# Band gap, mean nearest-neighbour distance, ionisation energy and surface energy of films that contain selenium

Below are 15 films that contain selenium with their band gap, mean nearest-neighbour distance, ionisation energy and surface energy, all computed with PBEsol using VASP.

```json
[
  {"crystal": "PdPtSe4(001)", "crystal structure": "P2_1/c", "film": "8.9 Å", "band gap (eV)": 0.3, "mean nearest-neighbour distance (Å)": 2.3831, "ionisation energy (eV)": 4.832, "surface energy (J/m²)": 0.59},
  {"crystal": "Mg2Zn2SeS3(11-20)", "crystal structure": "P3m1", "film": "7.9 Å", "band gap (eV)": 2.7, "mean nearest-neighbour distance (Å)": 2.3321, "ionisation energy (eV)": 6.118, "surface energy (J/m²)": 0.50},
  {"crystal": "NaInSe2(11-20)", "crystal structure": "R-3m", "film": "6.0 Å", "band gap (eV)": 0.9, "mean nearest-neighbour distance (Å)": 2.6861, "ionisation energy (eV)": 4.698, "surface energy (J/m²)": 0.49},
  {"crystal": "MgSe(10-10)", "crystal structure": "wurtzite", "film": "7.3 Å", "band gap (eV)": 2.7, "mean nearest-neighbour distance (Å)": 2.4966, "ionisation energy (eV)": 6.326, "surface energy (J/m²)": 0.45},
  {"crystal": "Zn5TeSeS3(100)", "crystal structure": "Imm2", "film": "7.9 Å", "band gap (eV)": 1.5, "mean nearest-neighbour distance (Å)": 2.3331, "ionisation energy (eV)": 5.158, "surface energy (J/m²)": 0.41},
  {"crystal": "CdSe(110)", "crystal structure": "rock salt", "film": "4.0 Å", "band gap (eV)": 0.8, "mean nearest-neighbour distance (Å)": 2.5918, "ionisation energy (eV)": 5.160, "surface energy (J/m²)": 0.40},
  {"crystal": "Mg4TeSeS2(11-20)", "crystal structure": "P3m1", "film": "4.2 Å", "band gap (eV)": 3.1, "mean nearest-neighbour distance (Å)": 2.4335, "ionisation energy (eV)": 6.219, "surface energy (J/m²)": 0.39},
  {"crystal": "Zn5SeS4(11-20)", "crystal structure": "R3m", "film": "3.8 Å", "band gap (eV)": 2.9, "mean nearest-neighbour distance (Å)": 2.2518, "ionisation energy (eV)": 6.056, "surface energy (J/m²)": 0.38},
  {"crystal": "MgCd2Te2Se(010)", "crystal structure": "Cm", "film": "11.2 Å", "band gap (eV)": 1.7, "mean nearest-neighbour distance (Å)": 2.6452, "ionisation energy (eV)": 5.600, "surface energy (J/m²)": 0.32},
  {"crystal": "Zn5Te2Se3(100)", "crystal structure": "Imm2", "film": "4.1 Å", "band gap (eV)": 2.4, "mean nearest-neighbour distance (Å)": 2.4120, "ionisation energy (eV)": 5.626, "surface energy (J/m²)": 0.30},
  {"crystal": "Cd3Se2S(010)", "crystal structure": "Cmc2_1", "film": "3.7 Å", "band gap (eV)": 1.8, "mean nearest-neighbour distance (Å)": 2.4953, "ionisation energy (eV)": 5.663, "surface energy (J/m²)": 0.28},
  {"crystal": "In2SeS(100)", "crystal structure": "Pmn2_1", "film": "8.1 Å", "band gap (eV)": 0.9, "mean nearest-neighbour distance (Å)": 2.5960, "ionisation energy (eV)": 5.438, "surface energy (J/m²)": 0.26},
  {"crystal": "Sc2Ge2Te3Se2(010)", "crystal structure": "Cm", "film": "11.4 Å", "band gap (eV)": 0.8, "mean nearest-neighbour distance (Å)": 2.6768, "ionisation energy (eV)": 4.735, "surface energy (J/m²)": 0.23},
  {"crystal": "CdHgSeS(11-20)", "crystal structure": "P3m1", "film": "4.2 Å", "band gap (eV)": 1.8, "mean nearest-neighbour distance (Å)": 2.4782, "ionisation energy (eV)": 5.776, "surface energy (J/m²)": 0.21},
  {"crystal": "GeSb2Se4(11-20)", "crystal structure": "R-3m", "film": "7.7 Å", "band gap (eV)": 0.5, "mean nearest-neighbour distance (Å)": 2.5117, "ionisation energy (eV)": 4.778, "surface energy (J/m²)": 0.11}
]
```

Of all entries, Mg4TeSeS2(11-20) reaches the largest band gap, 3.1 eV, while PdPtSe4(001) has the smallest band gap, 0.3 eV. Sorting by ionisation energy roughly sorts by band gap as well, with larger band gaps mostly among crystals of higher ionisation energy. The tendency fails for PdPtSe4(001) compared with NaInSe2(11-20). Its ionisation energy is higher (4.832 eV against 4.698 eV), but its band gap is smaller (0.3 eV against 0.9 eV). The 4 crystals that contain magnesium have a mean band gap of 2.6 eV, the others one of 1.3 eV.